### A table of lattice parameter a, band gap and density for crystals of space group P2_13 that contain oxygen

Here we look at 7 crystals of space group P2_13 that contain oxygen. Their lattice parameter a, band gap and density, given in the table, come from calculations with PBEsol carried out in VASP.

```
crystal	a (Å)	band gap (eV)	density (g/cm³)
SiO2	7.178	5.67	2.16
NaBrO3	6.673	4.44	3.37
TiSO	5.374	1.26	4.11
ZrSeO	5.799	1.88	6.34
Hg3PClO4	8.341	2.45	8.38
Hg3PBrO4	8.404	2.22	8.69
Hg3PIO4	8.533	1.78	8.81
```

Of all the crystals in the table, Hg3PIO4 has the largest lattice parameter a, 8.533 Å, and TiSO the smallest, 5.374 Å. There is a general tendency for the density to be higher in crystals whose lattice parameter a is larger, even if not every pair follows it.

One exception is SiO2 compared with TiSO. Its lattice parameter a of 7.178 Å exceeds the 5.374 Å of TiSO, while its density of 2.16 g/cm³ is lower than the 4.11 g/cm³ of TiSO. The lattice parameter a increases steadily through the series Hg3PClO4 8.341 Å, Hg3PBrO4 8.404 Å, Hg3PIO4 8.533 Å, in which one element descends its group of the periodic table.